The table lists Young's modulus, Debye temperature and maximum zone-centre phonon frequency without LO shift for 15 crystals of four elements, calculated with SevenNet-l3i5 in SevenNet.

| crystal | Young's modulus (GPa) | elastic Debye temperature (K) | max. phonon at Γ, no LO shift (cm⁻¹) |
|---|---|---|---|
| Mg3ZnSi2O8 (Pmc2_1) | 144.35 | 596 | 940.26 |
| NbCrSi3C5 (P3m1) | 188.42 | 608 | 855.83 |
| LaScTa2O8 (P2) | 126.25 | 365 | 780.89 |
| LuAlGa2O6 (Cm) | 166.19 | 470 | 768.12 |
| Li2Al3AuO6 (C2/m) | 128.98 | 468 | 721.64 |
| Li2AlGaO4 (C2/m) | 194.24 | 693 | 601.96 |
| Ta7WCN5 (Amm2) | 241.77 | 354 | 595.89 |
| GaBSbAs (R3m) | 75.91 | 277 | 555.03 |
| Zr2HfMoN4 (Pmm2) | 234.57 | 455 | 519.28 |
| HfNiIrSi2 (Cccm) | 145.54 | 301 | 514.64 |
| Al3Ga2In2P7 (I-4m2) | 96.59 | 386 | 412.26 |
| Sc2GaInS6 (Cm) | 51.22 | 283 | 385.84 |
| Ni3Pd3Si2Ge (P-6) | 119.85 | 316 | 349.63 |
| AlCoNiCu (I-4m2) | 171.99 | 432 | 325.79 |
| Zn5Hg2TeS6 (R3m) | 49.25 | 216 | 322.20 |

Of all entries, Li2AlGaO4 has the highest Debye temperature at 693 K, while Zn5Hg2TeS6 has the lowest at 216 K. Crystals with a higher maximum zone-centre phonon frequency without LO shift mostly have a higher Debye temperature. The comparison between GaBSbAs and AlCoNiCu breaks the pattern. The maximum zone-centre phonon frequency without LO shift is 555.03 cm⁻¹ for GaBSbAs and 325.79 cm⁻¹ for AlCoNiCu, but the Debye temperature of GaBSbAs, 277 K, is lower than the 432 K found for AlCoNiCu. The mean Debye temperature is 518 K among the 5 crystals that contain oxygen and 363 K among the rest. With almost equal maximum zone-centre phonon frequency without LO shift, 601.96 cm⁻¹ for Li2AlGaO4 and 595.89 cm⁻¹ for Ta7WCN5, the two still differ clearly in Debye temperature, at 693 K and 354 K.